### Films with (001) faces that contain arsenic: mean nearest-neighbour distance and surface energy

The table below lists the mean nearest-neighbour distance and surface energy of 7 films with (001) faces that contain arsenic, calculated with MACE-MPA-0 in MACE.

```
crystal      crystal structure    film  mean nearest-neighbour distance (Å)  surface energy (J/m²)
CoAs(001)                 Pnma   5.9 Å                                 2.32                  1.098
Ca3AsN(001)               Pnma  10.0 Å                                 2.48                  0.770
PdAs2(001)                Pa-3   9.0 Å                                 2.46                  0.667
LaAs(001)            rock salt   6.1 Å                                 2.97                  0.561
Cu2As(001)              P4/nmm  11.9 Å                                 2.56                  0.447
InAs(001)                 Pa-3   3.8 Å                                 2.63                  0.276
NaMgAs(001)             P4/nmm  21.6 Å                                 2.84                  0.274
```

At one end of the mean nearest-neighbour distance range stands LaAs(001) with 2.97 Å. At the other end stands CoAs(001) with 2.32 Å. A larger mean nearest-neighbour distance mostly goes with a lower surface energy in this table. The trend does not hold for every pair. LaAs(001) has the larger mean nearest-neighbour distance (2.97 Å against 2.63 Å), yet its surface energy is higher than that of InAs(001) (0.561 J/m² against 0.276 J/m²).